We calculated the elastic constant C13 and lattice parameter a of 10 crystals of space group R3m that contain tellurium with rev-vdW-DF2. The runs were done in CP2K 2026.2. The table below collects the results.

| crystal | C13 (GPa) | a (Å) |
|---|---|---|
| GeBiSbTe4 | 22.61 | 4.38 |
| ScSbTeSe2 | 21.01 | 4.04 |
| Sb2Te2S | 30.54 | 4.26 |
| Hg2TeSe | 27.86 | 4.57 |
| ScGeBiTe4 | 22.42 | 4.28 |
| GeSnTeSe | 23.23 | 4.27 |
| Al2TeSe | 11.20 | 3.95 |
| ScGe2SbTe5 | 17.32 | 4.23 |
| SnBiSbTe4 | 23.19 | 4.46 |
| Al2TeC | 22.15 | 3.67 |

The lattice parameter a spans from 3.67 Å for Al2TeC to 4.57 Å for Hg2TeSe. We observe a positive trend between the elastic constant C13 and the lattice parameter a. Exceptions may occur. Sb2Te2S and GeBiSbTe4 form an exception. Sb2Te2S leads in elastic constant C13, with 30.54 GPa against 22.61 GPa. Its lattice parameter a is smaller nonetheless, with 4.26 Å against 4.38 Å. Al2TeC and ScGe2SbTe5 form one more exception. The higher elastic constant C13 belongs to Al2TeC (22.15 GPa, compared with 17.32 GPa for ScGe2SbTe5). The lattice parameter a of Al2TeC, at 3.67 Å, is smaller than the 4.23 Å found for ScGe2SbTe5. We separate the 3 crystals that contain bismuth from the rest. Their mean lattice parameter a is 4.37 Å, against 4.14 Å for the others.